On the minimum direct gap, ionisation energy and electron affinity of films with (110) faces

This table collects calculated values of minimum direct gap, ionisation energy and electron affinity for 6 films with (110) faces. The calculations used MS2 as implemented in GPAW. The structures used here come from an earlier relaxation with r2SCAN.

| crystal | crystal structure | film | minimum direct gap (eV) | ionisation energy (eV) | electron affinity (eV) |
|---|---|---|---|---|---|
| LiCl(110) | rock salt | 7.2 Å | 5.68 | 7.04 | 1.36 |
| LiGaSe2(110) | I-42d | 10.4 Å | 2.83 | 6.24 | 3.42 |
| AlN(110) | zinc blende | 9.3 Å | 3.21 | 5.71 | 2.80 |
| Li2Se(110) | antifluorite | 8.5 Å | 3.69 | 5.43 | 1.74 |
| SnC(110) | zinc blende | 7.2 Å, H-capped | 2.20 | 4.72 | 2.52 |
| TiRhAs(110) | half-Heusler | 4.1 Å | 0.51 | 4.22 | 3.83 |

The minimum direct gap and the electron affinity broadly run in opposite directions. Compare LiGaSe2(110) with SnC(110). The minimum direct gap is 2.83 eV for LiGaSe2(110) and 2.20 eV for SnC(110). The electron affinity, however, is 3.42 eV for LiGaSe2(110) and 2.52 eV for SnC(110), so it is larger for LiGaSe2(110). A mean minimum direct gap of 4.07 eV holds for the 3 crystals that contain lithium. The rest have a mean of 1.97 eV.